### Results for crystals of space group C2/m: density, mean nearest-neighbour distance and band gap

Using AM05 in SIESTA, we computed the density, mean nearest-neighbour distance and band gap of 21 crystals of space group C2/m. The table summarizes these results. The mean atomic mass is not a computed result. It follows directly from the chemical formula. Some of these crystals exist only on paper. The calculations do not show which of them can be made.

| crystal | density (g/cm³) | mean nearest-neighbour distance (Å) | band gap (eV) | mean atomic mass (u) |
|---|---|---|---|---|
| TlBiSeS | 7.66 | 2.9629 | 0.343 | 131 |
| Ga2O3 | 5.79 | 1.8809 | 2.011 | 37 |
| ScTaO4 | 5.89 | 1.9339 | 3.536 | 48 |
| Ta4Co7Cu | 13.52 | 2.4666 | 0.000 | 100 |
| Nb2O5 | 4.51 | 1.8662 | 1.974 | 38 |
| YSc2Cu3O6 | 4.79 | 1.9099 | 2.454 | 39 |
| Y2AlSi2Sn | 5.13 | 2.7662 | 0.000 | 63 |
| InAlN2 | 6.61 | 2.1380 | 1.478 | 42 |
| BaLa2Cl8 | 3.89 | 2.9217 | 3.819 | 64 |
| YTaO4 | 6.11 | 1.9683 | 3.735 | 56 |
| Si3GeO8 | 4.74 | 1.7852 | 3.445 | 24 |
| Li3Zn2SbO6 | 5.20 | 2.0782 | 2.393 | 31 |
| Bi2P2Te3 | 7.33 | 2.8919 | 0.000 | 123 |
| LaTaO4 | 6.41 | 1.9968 | 3.605 | 64 |
| Ge4Te2SeS | 5.82 | 2.8041 | 0.228 | 82 |
| Li3Cu2SbO6 | 5.12 | 2.0377 | 0.000 | 30 |
| Hf2In2O7 | 6.95 | 1.9902 | 2.632 | 64 |
| Ta2W3 | 18.57 | 2.7469 | 0.000 | 183 |
| AgAsO2 | 5.82 | 1.9370 | 1.776 | 54 |
| InAgSn2 | 7.90 | 3.0122 | 0.000 | 115 |
| ZrTi5N6 | 5.86 | 2.1061 | 0.000 | 35 |

At 3.0122 Å, InAgSn2 shows the largest mean nearest-neighbour distance of the set. Si3GeO8 shows the smallest, with 1.7852 Å. In most cases, the crystals with a larger mean nearest-neighbour distance also have a higher mean atomic mass. Li3Zn2SbO6 and ScTaO4 form an exception. Li3Zn2SbO6 leads in mean nearest-neighbour distance, with 2.0782 Å against 1.9339 Å. Its mean atomic mass is lower nonetheless, with 31 u against 48 u. The comparison of ZrTi5N6 with AgAsO2 gives another counterexample. For ZrTi5N6, the mean nearest-neighbour distance is 2.1061 Å, and for AgAsO2, it is 1.9370 Å. Despite the larger mean nearest-neighbour distance, ZrTi5N6 has a mean atomic mass of 35 u, which is lower than the 54 u of AgAsO2. TlBiSeS and BaLa2Cl8 have nearly the same mean nearest-neighbour distance, at 2.9629 Å and 2.9217 Å. Their mean atomic masses differ clearly, at 131 u and 64 u.